Elastic constant C12, mean nearest-neighbour distance, Grüneisen parameter and transverse speed of sound of crystals of two elements

The elastic constant C12, mean nearest-neighbour distance, Grüneisen parameter and transverse speed of sound of 11 crystals of two elements are given below. Each value is a calculated result. The calculations used PBEsol in VASP 6.6.1.

| crystal | structure | C12 (GPa) | mean nearest-neighbour distance (Å) | Grüneisen parameter at 300 K | transverse speed of sound (km/s) |
|---|---|---|---|---|---|
| LaI3 | P6_3/m | 12.64 | 3.273 | 1.5 | 1.51 |
| BaF2 | fluorite | 45.50 | 2.675 | 1.7 | 2.27 |
| Al2Pd | antifluorite | 98.62 | 2.550 | 1.5 | 2.65 |
| VRh | P4/mmm | 118.83 | 2.631 | 2.3 | 3.35 |
| Nb3Rh | Pm-3n | 123.84 | 2.628 | 1.6 | 3.12 |
| Cr3Ge | Pm-3n | 143.45 | 2.330 | 1.7 | 4.22 |
| Y2O3 | P-3m1 | 149.46 | 2.257 | 1.9 | 3.01 |
| GaPt | P2_13 | 154.79 | 2.591 | 2.6 | 2.02 |
| TiO | NiAs type | 165.82 | 2.136 | 2.1 | 5.59 |
| Pd3Ir | Cu3Au type | 208.45 | 2.727 | 2.4 | 2.56 |
| PtRu2 | CdI2 type | 215.38 | 2.610 | 2.3 | 3.30 |

- Crystals with a higher elastic constant C12 mostly have a larger Grüneisen parameter as well. This is a tendency, not a strict rule.
- An exception: Y2O3 has an elastic constant C12 of 149.46 GPa, above the 118.83 GPa of VRh. Its Grüneisen parameter, 1.9, is smaller than the 2.3 of VRh.
- PtRu2 and GaPt are also an exception. PtRu2 has the higher elastic constant C12, with 215.38 GPa against 154.79 GPa. Yet its Grüneisen parameter is smaller, with 2.3 against 2.6.